## Films that contain gold: density of states near the Fermi level, surface energy and work function

The table lists the density of states near the Fermi level, surface energy and work function of 9 films that contain gold, calculated with PBEsol in VASP.

| crystal | crystal structure | film | DOS within 0.2 eV of the Fermi level (states/eV per atom) | surface energy (J/m²) | work function (eV) |
|---|---|---|---|---|---|
| CuAu2Pt3(100) | C2/m | 17.0 Å | 0.61 | 1.84 | 5.4 |
| AgAu3(010) | C2/m | 7.2 Å | 0.30 | 1.22 | 4.9 |
| Cu3Au2(001) | C2/m | 11.1 Å | 0.31 | 1.39 | 4.8 |
| GaCoAgAu(110) | P4mm | 6.1 Å | 0.72 | 1.27 | 4.7 |
| MnZn2Au(110) | P4/mmm | 7.8 Å | 0.58 | 1.45 | 4.7 |
| ThAu2Si2(100) | I4/mmm | 8.6 Å | 0.50 | 1.34 | 4.4 |
| Ga2Au(111) | antifluorite | 10.5 Å | 0.44 | 0.80 | 4.3 |
| Li3Au(110) | Fm-3m | 6.6 Å | 0.38 | 0.75 | 3.5 |
| Mg3Au(0001) | P6_3/mmc | 17.0 Å | 0.34 | 0.98 | 3.3 |

In most pairs of crystals, the one with the higher surface energy also has the larger work function. MnZn2Au(110) goes against this: its surface energy is higher than that of AgAu3(010) (1.45 J/m² against 1.22 J/m²), yet its work function is smaller (4.7 eV against 4.9 eV). The work function ranges from 3.3 eV for Mg3Au(0001) to 5.4 eV for CuAu2Pt3(100).